**The density and effective electron mass of crystals of four elements**

Calculations with optB88-vdW in CP2K give the density and effective electron mass for each of the 10 crystals of four elements in the table.

<table>
<tr><th>crystal</th><th>density (g/cm³)</th><th>electron mass (mₑ)</th></tr>
<tr><td>AgBiNF (P3m1)</td><td>7.442</td><td>0.7</td></tr>
<tr><td>Ag2AsPN4 (I-4)</td><td>6.357</td><td>0.3</td></tr>
<tr><td>BaSrTi2O6 (P4mm)</td><td>5.425</td><td>0.6</td></tr>
<tr><td>Zn3Cd3Se5S (P3m1)</td><td>5.072</td><td>0.1</td></tr>
<tr><td>Zr2PtSnS8 (C2/m)</td><td>4.718</td><td>0.6</td></tr>
<tr><td>Zn3CdSeS3 (P3m1)</td><td>4.445</td><td>0.1</td></tr>
<tr><td>Ca2CdSnF8 (P4mm)</td><td>4.195</td><td>0.8</td></tr>
<tr><td>Cs2SnBr2Cl4 (I4/mmm)</td><td>3.889</td><td>0.4</td></tr>
<tr><td>Cs2NaAlCl6 (Fm-3m)</td><td>3.252</td><td>0.4</td></tr>
<tr><td>Na2YAuCl6 (Fm-3m)</td><td>3.060</td><td>0.4</td></tr>
</table>

In this table, the effective electron mass and the density show no clear relation to each other. With 7.442 g/cm³, the density of AgBiNF is the highest in the table. The density of Na2YAuCl6, 3.060 g/cm³, is the lowest.